Computed densities of states near the Fermi level across crystals of space group P3m1

This section collects densities of states near the Fermi level for 7 crystals of space group P3m1. The values are results of PW91 calculations carried out with PySCF 2.15.1. The geometries were taken from an earlier relaxation with PBEsol. Unlike the other columns, the mean atomic mass is taken from the formula and not from the calculations. The results here do not indicate whether every crystal listed can be made. Several may exist only on paper.

```
crystal,DOS within 0.2 eV of the Fermi level (states/eV per atom),mean atomic mass (u)
CaGaAgSb2,0.28,92.2
Mn3Ni2PtSb3,0.25,93.6
Si5Pb,0.14,57.9
Si3Sn5,0.13,84.7
Si3Ge2C,0.12,40.3
Si5C,0.10,25.4
AlGa3Sb2P2,0.05,67.7
```

There is a general tendency for the mean atomic mass to be higher in crystals whose density of states near the Fermi level is higher. An exception is found in Si3Ge2C and AlGa3Sb2P2. The density of states near the Fermi level is 0.12 states/eV per atom for Si3Ge2C and 0.05 states/eV per atom for AlGa3Sb2P2, so Si3Ge2C has the higher density of states near the Fermi level, while its mean atomic mass, 40.3 u, is lower than that of AlGa3Sb2P2, 67.7 u.

The mean density of states near the Fermi level is 0.19 states/eV per atom for the crystals outside the group of 4 that contain silicon, and 0.12 states/eV per atom within that group. Among these crystals, CaGaAgSb2 has the highest density of states near the Fermi level (0.28 states/eV per atom), while AlGa3Sb2P2 has the lowest (0.05 states/eV per atom).